**Effective hole mass and minimum direct gap across crystals of three elements**

What follows are the calculated effective hole mass and minimum direct gap of 16 crystals of three elements. The method was AM05, and the program was SIESTA.

| crystal | structure | hole mass (mₑ) | minimum direct gap (eV) |
|---|---|---|---|
| Al2In3As5 | I-4m2 | 0.1 | 0.400 |
| AlGa2As3 | Cm | 0.1 | 0.679 |
| ZnCdSe2 | R3m | 0.2 | 0.819 |
| NaBeAs | half-Heusler | 0.2 | 2.030 |
| CsPbI3 | I4/mcm | 0.2 | 1.487 |
| Al2In3N5 | I-4m2 | 0.2 | 0.591 |
| InBN2 | R3m | 0.3 | 0.888 |
| PbTiO3 | cubic perovskite | 0.4 | 1.613 |
| GaBN2 | P-4m2 | 0.6 | 3.587 |
| MgZn4O5 | I-4m2 | 0.6 | 1.244 |
| Li8SeS3 | Pm-3m | 0.7 | 3.096 |
| HfGeO4 | P-42_1m | 1.9 | 2.165 |
| NaAuO2 | Cmcm | 2.1 | 1.393 |
| HfWO5 | C2/m | 2.2 | 1.982 |
| HfTi3O8 | Immm | 2.3 | 2.107 |
| LaTaO4 | P-4m2 | 4.1 | 2.468 |

As a rule, the effective hole mass is larger where the minimum direct gap is larger. The tendency does not hold for NaBeAs and MgZn4O5. Of the two, NaBeAs has the larger minimum direct gap, at 2.030 eV compared with 1.244 eV. But its effective hole mass of 0.2 mₑ is smaller than the 0.6 mₑ of MgZn4O5. On average, the minimum direct gap is 0.557 eV for the 3 crystals that contain aluminium. For the rest, it is 1.914 eV. GaBN2 has the largest minimum direct gap in the table. The smallest belongs to Al2In3As5.